**Ionisation energy, mean nearest-neighbour distance and surface energy of films that contain tellurium**

Here you will find 12 films that contain tellurium, each with its ionisation energy, mean nearest-neighbour distance and surface energy as calculated in CP2K 2026.2 at the LDA level.

```
crystal,crystal structure,film,ionisation energy (eV),mean nearest-neighbour distance (Å),surface energy (J/m²)
Sc2GeTe4(100),I-4m2,8.7 Å,4.934,2.76,0.4
SnPbTeSe(11-20),R3m,6.6 Å,4.641,2.76,0.5
BiSbTe2S(010),Pm,6.3 Å,4.979,2.71,0.5
Cd2HgTe2Se(11-20),P3m1,4.5 Å,5.462,2.65,0.3
Cd2TeSe(11-20),R3m,8.9 Å,5.561,2.63,0.3
HgZnTe2(11-20),R3m,6.7 Å,5.182,2.63,0.3
Cd2HgTe2S(010),Imm2,8.9 Å,5.269,2.62,0.3
ZnTe(110),zinc blende,12.8 Å,5.209,2.58,0.4
Hg2TeS(11-20),R3m,4.4 Å,5.355,2.53,0.2
Ge3TeSeS(010),Cm,9.9 Å,4.908,2.49,0.5
Ge2TeS(010),Cm,10.0 Å,4.862,2.49,0.5
Zn2TeSe(11-20),P3m1,6.2 Å,5.710,2.42,0.4
```

The ionisation energy ranges from 4.641 eV for SnPbTeSe(11-20) up to 5.710 eV for Zn2TeSe(11-20). A higher surface energy tends to come with a lower ionisation energy in this table. Zn2TeSe(11-20) does not fit this tendency. Its surface energy is higher than that of HgZnTe2(11-20) (0.4 J/m² against 0.3 J/m²), yet its ionisation energy is higher (5.710 eV against 5.182 eV). For the 3 crystals that contain germanium, the mean ionisation energy is 4.901 eV, while the other crystals average 5.263 eV.